**Density of states near the Fermi level and density of crystals of three elements**

The following table covers 12 crystals of three elements. Their density of states near the Fermi level and density are not measured values but results of r2SCAN+D3(BJ) calculations that I carried out with VASP. The mean atomic mass in the table is not a result of the calculations but follows from the chemical formula.

```
crystal           mean atomic mass (u)  DOS within 0.2 eV of the Fermi level (states/eV per atom)  density (g/cm³)
InAuSb2 (P3m1)                   138.8                                                       0.52             7.41
In2BiAs (P4mm)                   128.4                                                       0.22             7.73
ZrSnTe4 (P-3m1)                  120.1                                                       0.24             6.26
TaTlSe4 (P-6m2)                  116.9                                                       0.80             8.02
Pt2Se3S (Pm)                     109.9                                                       0.07             8.93
TaSnSe4 (P-3m1)                  102.6                                                       0.36             7.06
GaAuS2 (P3m1)                     82.7                                                       0.49             6.22
NbPtS4 (P2/m)                     69.4                                                       0.57             5.86
Al2TeSe2 (R-3m)                   67.9                                                       0.13             4.87
Ge3Se4S2 (P-3m1)                  66.4                                                       0.13             5.08
NbNCl (Pmn2_1)                    47.5                                                       0.34             4.25
SiSnN2 (P-6m2)                    43.7                                                       0.48             5.14
```

A higher density usually goes together with a higher mean atomic mass in this table. Compared with InAuSb2, Pt2Se3S has a higher density, 8.93 g/cm³ against 7.41 g/cm³. Its mean atomic mass, however, is lower: 109.9 u for Pt2Se3S and 138.8 u for InAuSb2. The lower density of InAuSb2 despite its heavier atoms follows from the space they occupy: the volume per atom is 31.12 Å³ for InAuSb2 and 20.44 Å³ for Pt2Se3S. Pt2Se3S has the highest density in the table, at 8.93 g/cm³, while NbNCl has the lowest, at 4.25 g/cm³.